Consider the following 9 crystals of space group Imma. Their mean nearest-neighbour distance and formation energy were calculated using SevenNet at the SevenNet-0+D3(BJ) level, and the results are given in the table. The mean atomic mass is not a result of the calculations. It follows directly from the chemical formula.

```
crystal    mean nearest-neighbour distance (Å)  formation energy (eV/atom)  mean atomic mass (u)
MgGa2O4                                 1.9219                      -2.257                    33
LaYI2O2                                 2.6478                      -2.996                    86
ZnSnO2                                  2.0806                      -1.227                    54
MgIn2O4                                 2.1046                      -1.996                    45
BaSrF4                                  2.5702                      -3.946                    50
In2SiGeO7                               1.9037                      -2.006                    40
MgAl2O4                                 1.8478                      -3.058                    20
MgSnO2                                  2.0616                      -1.831                    44
LaInO3                                  2.1997                      -2.607                    60
```

The mean nearest-neighbour distance is largest for LaYI2O2 (2.6478 Å) and smallest for MgAl2O4 (1.8478 Å). As a general tendency, where the mean nearest-neighbour distance is larger, the mean atomic mass is higher too.

This does not hold for every pair. Although the mean nearest-neighbour distance of MgGa2O4 (1.9219 Å) is larger than that of In2SiGeO7 (1.9037 Å), the mean atomic mass of MgGa2O4 is lower: 33 u against 40 u. Going down the group, the mean nearest-neighbour distance increases without a break: MgAl2O4 1.8478 Å, MgGa2O4 1.9219 Å, MgIn2O4 2.1046 Å.